The 13 crystals of three elements below are listed with their elastic constant C13 and maximum zone-centre phonon frequency without LO shift, computed by PBE+D3(BJ) in the unnamed code.

| crystal | structure | C13 (GPa) | max. phonon at Γ, no LO shift (cm⁻¹) |
|---|---|---|---|
| Zr2CS2 | I4/mmm | 11.0 | 522 |
| Zr2Hf3Se10 | P-3m1 | 9.0 | 263 |
| Nb2Te3Se | P3m1 | 13.5 | 270 |
| Ge3Se2S4 | P-3m1 | 13.5 | 388 |
| Ga3InSe4 | P3m1 | 11.4 | 297 |
| Hf3Se2S4 | P-3m1 | 9.0 | 324 |
| V2Mo2O11 | R-3m | 27.5 | 992 |
| CeSO | P3m1 | 36.8 | 444 |
| Ti2Te3Se | P3m1 | 23.2 | 292 |
| Bi3SbSe6 | R-3m | 25.3 | 187 |
| CrMoS4 | P-6m2 | 10.7 | 500 |
| TiSiS4 | P-4m2 | 9.4 | 609 |
| VSnS4 | P-3m1 | 16.9 | 378 |

The maximum zone-centre phonon frequency without LO shift ranges from 187 cm⁻¹ for Bi3SbSe6 to 992 cm⁻¹ for V2Mo2O11. The elastic constant C13 does not follow the maximum zone-centre phonon frequency without LO shift in any consistent way here. Although Ga3InSe4 and Ti2Te3Se nearly agree in maximum zone-centre phonon frequency without LO shift, at 297 cm⁻¹ and 292 cm⁻¹, their values of elastic constant C13 are distinct: 11.4 GPa and 23.2 GPa.